The table lists the band gaps of 7 crystals that contain lanthanum, calculated with LDA in GPAW. Before these calculations, each structure was relaxed with PBEsol. Mean atomic masses are taken from the formula and were not calculated.

```
crystal     structure  mean atomic mass (u)  band gap (eV)
LaP3O9         C222_1                  28.9            5.0
LaY2AlO6           R3                  44.0            4.3
KLaTi2O6       P4/mmm                  37.0            1.8
CsLaSn2O6       I-42m                  60.5            0.9
LaInTeS           R3m                 103.3            0.8
LaMn2Ge2       I4/mmm                  78.8            0.0
LaScTiBiO6         Pm                  53.7            0.0
```

Where the band gap is larger, the mean atomic mass is mostly lower. Compare LaInTeS and LaScTiBiO6: the band gap is 0.8 eV against 0.0 eV, the mean atomic mass 103.3 u against 53.7 u, so LaInTeS combines a larger band gap with a mean atomic mass that is higher. Band gaps calculated with LDA are usually smaller than measured ones.